For 14 crystals of three elements we calculated the formation energy and minimum direct gap with HSE06, using VASP 6.6.1. The results are collected in the table below. The mean atomic mass in the table is not a calculated result. It follows directly from the formula.

```
crystal	formation energy (eV/atom)	mean atomic mass (u)	minimum direct gap (eV)
CdPb5S6 (C2/m)	-0.5487	111.7	1.43
KTlO (C2/m)	-0.9458	86.5	2.58
Ga3In2As5 (Imm2)	-0.4146	81.3	0.75
SrHfN2 (R-3m)	-1.4955	73.5	1.82
CaHfN2 (R-3m)	-1.7174	61.6	2.35
ZnBeSe2 (Pmc2_1)	-0.8792	58.1	3.44
Mg5TeSe4 (I4/m)	-1.2948	56.5	2.45
CaIn2O4 (spinel)	-2.0867	47.7	3.56
SrZrO3 (R-3c)	-3.4633	45.4	5.42
SrCaO2 (P4/mmm)	-2.8657	39.9	4.92
CsNO3 (R3m)	-1.0121	39.0	5.27
Ca2SnO4 (Pbam)	-2.5676	37.6	4.61
SiGeO4 (I-4)	-2.3540	27.5	6.85
Al2BP3 (Imm2)	-0.4767	26.3	1.90
```

The formation energy spans a range from -3.4633 eV/atom for SrZrO3 up to -0.4146 eV/atom for Ga3In2As5. The table shows an inverse tendency between formation energy and minimum direct gap. A higher formation energy mostly comes with a smaller minimum direct gap.

ZnBeSe2 and SrHfN2 go against this tendency. The formation energy of ZnBeSe2 (-0.8792 eV/atom) is higher than that of SrHfN2 (-1.4955 eV/atom), yet its minimum direct gap (3.44 eV) is larger than the minimum direct gap of SrHfN2 (1.82 eV). A second exception is CsNO3, which has a higher formation energy than CaHfN2 (-1.0121 eV/atom against -1.7174 eV/atom), yet its minimum direct gap is larger than that of CaHfN2 (5.27 eV against 2.35 eV). For the 3 crystals that contain strontium, the mean formation energy comes to -2.6082 eV/atom. For all others it comes to -1.2998 eV/atom.